# Data on net spin moment per atom and formation energy for crystals of space group Immm

The table lists net spin moment per atom and formation energy for 12 crystals of space group Immm, calculated with PBE+U in VASP 6.6.1.

```
crystal,net moment per atom (μB),formation energy (eV/atom)
Eu3Zn7Ir4,1.521,-0.27
MnCd2O3,0.000,-1.55
LaEu2Zn4Pd4,1.303,-0.61
Sr3Mn2O5,0.900,-2.54
Ca3Mn2O5,0.829,-2.60
Eu12Rh5Sb,4.860,-0.36
Ba2SrNi2O5,0.000,-2.17
Ba3Mn2O5,0.906,-2.46
Gd3Zn8Rh3,1.563,-0.46
Ba2CrCu2O5,0.000,-1.93
Gd3Ga9Pt2,1.546,-0.67
EuCoGe2,1.740,-0.38
```

The values Ca3Mn2O5 0.829 μB, Sr3Mn2O5 0.900 μB, Ba3Mn2O5 0.906 μB show a rise in net spin moment per atom with each step down the group. The table shows a tendency for the net spin moment per atom to be larger in crystals whose formation energy is higher. The tendency does not hold in every case. Compare MnCd2O3 and Sr3Mn2O5: the former has the higher formation energy (-1.55 eV/atom against -2.54 eV/atom), but its net spin moment per atom is smaller (0.000 μB against 0.900 μB).